Calculated density of states near the Fermi level and maximum atomic spin moment of gallium-doped crystals

Below are the density of states near the Fermi level and maximum atomic spin moment of 14 gallium-doped crystals. All values come from PBEsol calculations run in VASP.

```
crystal   crystal structure                                                             defect  DOS within 0.4 eV of the Fermi level (states/eV per atom)  max. spin moment of an atom (μB)
InNi3            Cu3Au type                                         Ga-doped, cell of 32 atoms                                                       1.13                              0.26
MnNi3            Cu3Au type                                         Ga-doped, cell of 32 atoms                                                       1.02                              3.09
Co2AuSn                Pmmm  Ga-doped, +1% biaxial strain in the (100) plane, cell of 32 atoms                                                       1.02                              0.75
FeNi3                I4/mmm                                         Ga-doped, cell of 32 atoms                                                       1.00                              2.74
FeCoPt2              P4/mmm                                         Ga-doped, cell of 32 atoms                                                       0.89                              2.97
AlCo                   R-3m                                         Ga-doped, cell of 32 atoms                                                       0.88                              0.65
CoO                    R-3m                                         Ga-doped, cell of 28 atoms                                                       0.82                              2.30
ThCo2Si2             I4/mmm                                         Ga-doped, cell of 25 atoms                                                       0.78                              0.44
Fe2SiGe               P-6m2                                         Ga-doped, cell of 36 atoms                                                       0.77                              1.30
CoSi              CsCl type                                         Ga-doped, cell of 32 atoms                                                       0.67                              0.54
MnAl2Ni3             P4/mmm                                         Ga-doped, cell of 24 atoms                                                       0.54                              3.41
Al5CoW2              P4/mmm                                         Ga-doped, cell of 32 atoms                                                       0.49                              1.25
CdNi2O4              I4_1/a                                         Ga-doped, cell of 28 atoms                                                       0.45                              0.86
MnB2                 P6/mmm                                         Ga-doped, cell of 24 atoms                                                       0.29                              2.19
```

Here the maximum atomic spin moment shows no consistent relation to the density of states near the Fermi level. Although their densities of states near the Fermi level are close (0.89 states/eV per atom for Ga-doped FeCoPt2, 0.88 states/eV per atom for Ga-doped AlCo), the maximum atomic spin moment of Ga-doped FeCoPt2 is 2.97 μB and that of Ga-doped AlCo is 0.65 μB. At 1.13 states/eV per atom, the density of states near the Fermi level of Ga-doped InNi3 is the highest in the table. The lowest is that of Ga-doped MnB2, at 0.29 states/eV per atom.